The table below gives the density of states near the Fermi level and Fermi velocity of 9 crystals of space group P-6m2, as calculated with LDA (VWN) in FLEUR. The calculations were done on structures that had previously been relaxed with PBEsol. The mean atomic mass in the table was not calculated but follows from the formula of each crystal.

```
crystal  DOS within 0.2 eV of the Fermi level (states/eV per atom)  mean Fermi velocity (×10⁵ m/s)  mean atomic mass (u)
TiVC2                                                         0.35                           4.248                  30.7
ZrTiN2                                                        0.27                           4.251                  41.8
HfTiN2                                                        0.27                           4.197                  63.6
TiTaN2                                                        0.44                           3.906                  64.2
TaNbP2                                                        0.18                           3.449                  84.0
Cu2AgSb                                                       0.46                           8.518                  89.2
Cu2SnSb                                                       0.38                           8.451                  91.9
HfWN2                                                         0.18                           2.826                  97.6
TaWN2                                                         0.41                           5.543                  98.2
```

Where the density of states near the Fermi level is higher, the Fermi velocity is mostly higher too. Against this tendency, TiTaN2 has a higher density of states near the Fermi level than ZrTiN2 (0.44 states/eV per atom against 0.27 states/eV per atom) and still a lower Fermi velocity (3.906 ×10⁵ m/s against 4.251 ×10⁵ m/s).